Calculations with LDA, performed in VASP, provide the minimum direct gaps of 16 crystals that contain sulfur, which are shown in the table. All structures had first been relaxed using r2SCAN+D3(BJ), and these calculations start from the relaxed geometries. The mean atomic mass is not a result of the calculations. It follows directly from the chemical formula.

```
crystal     structure  mean atomic mass (u)  minimum direct gap (eV)
Sb4Te3Se2S         Cm                 106.0                     0.19
Hf3TiS8          P2/m                  70.0                     0.63
H15C14SO          P-1                   7.5                     0.75
Sn2SeS3            Cm                  68.8                     0.76
Ga8Se5S3         P3m1                  65.6                     0.94
ZrS3           P2_1/m                  46.9                     1.08
H2C3S2         P2_1/c                  14.6                     1.16
AsS2             C2/m                  46.3                     1.23
MoSeS            Pnma                  69.0                     1.31
PS2              C2/m                  31.7                     1.34
W2Se3S             Cm                 106.1                     1.39
W2Mo2Se3S5         Cm                  79.7                     1.51
WSeS           P6_3mc                  98.3                     1.64
P2S3           P2_1/c                  31.6                     2.13
SeC2S2N2         Pnma                  27.9                     2.18
HgH3CSO3         C2/c                  32.9                     3.04
```

No clear connection between the minimum direct gap and the mean atomic mass can be seen among these crystals. A similar minimum direct gap does not guarantee a similar mean atomic mass. For H15C14SO the two values are 0.75 eV and 7.5 u, and for Sn2SeS3 they are 0.76 eV and 68.8 u.